Computed maximum zone-centre phonon frequency without LO shift, volume per atom, density and minimum optical phonon frequency of crystals of three elements

For 7 crystals of three elements the maximum zone-centre phonon frequency without LO shift, volume per atom, density and minimum optical phonon frequency were computed with PBEsol, using VASP, and the results are listed below.

| crystal | structure | max. phonon at Γ, no LO shift (cm⁻¹) | volume per atom (Å³) | density (g/cm³) | min. optical phonon at Γ (cm⁻¹) |
|---|---|---|---|---|---|
| Zn2CdSb2 | P-3m1 | 158.75 | 23.37 | 6.917 | 48 |
| CaIn2Te4 | I-4 | 178.13 | 34.71 | 5.331 | 47 |
| ZnHg3Se4 | Amm2 | 189.19 | 27.26 | 7.484 | 14 |
| GaIn3Se4 | I-42m | 248.34 | 25.54 | 5.932 | -29 |
| LaIr2Si2 | I4/mmm | 415.19 | 17.24 | 11.162 | 116 |
| Ga2CO | P3m1 | 653.10 | 12.33 | 5.638 | 112 |
| AlC2N | Pmm2 | 1014.36 | 8.15 | 3.310 | -716 |

In most cases, a crystal whose maximum zone-centre phonon frequency without LO shift is higher has a volume per atom that is smaller. An example that does not fit is ZnHg3Se4 against Zn2CdSb2: 189.19 cm⁻¹ against 158.75 cm⁻¹ in maximum zone-centre phonon frequency without LO shift, but 27.26 Å³ against 23.37 Å³ in volume per atom, so the volume per atom of ZnHg3Se4 is larger. At the top end of the volume per atom column sits CaIn2Te4 with 34.71 Å³. At the bottom end sits AlC2N with 8.15 Å³. A quick note on reading the phonon table: imaginary frequencies are listed as negative numbers, and any one of them means the structure isn't stable in this form.